For 9 point defects in crystals that contain zinc, the table gives the substitution energy and density of states near the Fermi level as calculated with PBE using SIESTA.

```
crystal   crystal structure                      defect  substitution energy (eV)  DOS within 0.4 eV of the Fermi level (states/eV per atom)
Mn2ZnSe4           I4_1/amd  Cu-doped, cell of 28 atoms                      0.73                                                      0.397
Li2ZnSi3               P3m1  As-doped, cell of 24 atoms                      0.10                                                      0.203
Ti2ZnPd                P4mm  In-doped, cell of 32 atoms                      0.30                                                      0.685
ZnAg6Si                Pmm2  In-doped, cell of 32 atoms                      0.36                                                      0.281
ZnAg2                I4/mmm  Au-doped, cell of 27 atoms                     -0.10                                                      0.259
LaZn              CsCl type  Li-doped, cell of 32 atoms                      0.57                                                      0.955
ZnPtSn2               P-3m1  Pd-doped, cell of 36 atoms                      0.12                                                      0.418
ZnSiCS                  R3m   N-doped, cell of 28 atoms                     -2.33                                                      0.176
TiZnGa2              P4/mmm  Ag-doped, cell of 32 atoms                      0.28                                                      0.331
```

- Of the crystals listed, Cu-doped Mn2ZnSe4 has the highest substitution energy, at 0.73 eV, and N-doped ZnSiCS the lowest, at -2.33 eV.
- As a rule, the substitution energy is higher where the density of states near the Fermi level is higher, with some exceptions.
- Pd-doped ZnPtSn2 has a higher density of states near the Fermi level than In-doped ZnAg6Si (0.418 states/eV per atom against 0.281 states/eV per atom). Its substitution energy, at 0.12 eV, is nevertheless lower than the 0.36 eV of In-doped ZnAg6Si.

The defects are neutral, and their energies are for atoms exchanged with the pure elements.